# Computed density, lattice parameter a and formation energy for crystals with the antifluorite structure

The table lists the calculated density, lattice parameter a and formation energy of 12 crystals with the antifluorite structure. All values were obtained with PET-OMat-S in UPET.

```
crystal	density (g/cm³)	a (Å)	formation energy (eV/atom)
Na2S	1.8	6.568	-1.082
Li2Se	2.9	5.999	-1.274
Ca2Sn	3.0	7.569	-0.619
Mg2Sn	3.5	6.805	-0.181
Al2Rh	5.2	5.870	-0.678
Al2Pb	5.2	6.918	0.459
V2Co	6.3	5.542	0.350
Sn2C	6.5	6.351	1.303
In2Pb	7.1	7.434	0.086
In2Ni	7.9	6.233	-0.131
Co2Ru	8.5	5.556	0.761
Ag2Pb	9.2	6.741	0.261
```

The highest density in the table is found for Ag2Pb, at 9.2 g/cm³, and the lowest for Na2S, at 1.8 g/cm³. Where the density is higher, the formation energy is mostly higher too. An exception to this trend is In2Ni: its density is higher than that of Al2Pb (7.9 g/cm³ vs 5.2 g/cm³), yet its formation energy is lower (-0.131 eV/atom vs 0.459 eV/atom). A further exception is found for Ag2Pb and Sn2C: Ag2Pb has the higher density of the two (9.2 g/cm³ against 6.5 g/cm³), yet its formation energy (0.261 eV/atom) is lower than that of Sn2C (1.303 eV/atom). The mean density amounts to 7.2 g/cm³ for the 3 crystals that contain lead and to 5.1 g/cm³ for all other crystals in the table.